### Calculation record: band gap and c/a ratio of crystals that contain sulfur

Calculations with PBEsol in the unnamed plane-wave code gave the band gap and c/a ratio of 14 crystals that contain sulfur, which the table reports.

| crystal | band gap (eV) | c/a |
|---|---|---|
| SnS2 (2H-MoS2 type) | 0.0 | 3.13 |
| TaS2 (CdI2 type) | 0.0 | 1.71 |
| GeS2 (2H-MoS2 type) | 0.0 | 3.07 |
| RuS2 (CdCl2 type) | 0.0 | 4.82 |
| TlBiS2 (R-3m) | 0.1 | 5.31 |
| In2S3 (corundum) | 0.5 | 2.68 |
| CrAgS2 (R3m) | 0.5 | 5.75 |
| MoS2 (3R-MoS2 type) | 0.5 | 5.57 |
| PtS (P4_2/mmc) | 0.5 | 1.75 |
| MoS2 (2H-MoS2 type) | 0.5 | 3.77 |
| HgS (P3_221) | 1.2 | 2.27 |
| PbS (P6_3/mmc) | 1.3 | 1.20 |
| Na2S (P-3m1) | 1.3 | 0.95 |
| NaYS2 (R-3m) | 2.1 | 5.02 |

Of all entries, CrAgS2 has the largest c/a ratio (5.75) and Na2S the smallest c/a ratio (0.95). In this set, the band gap does not follow the c/a ratio in any clear way.

Measured band gaps are usually larger than those from PBEsol.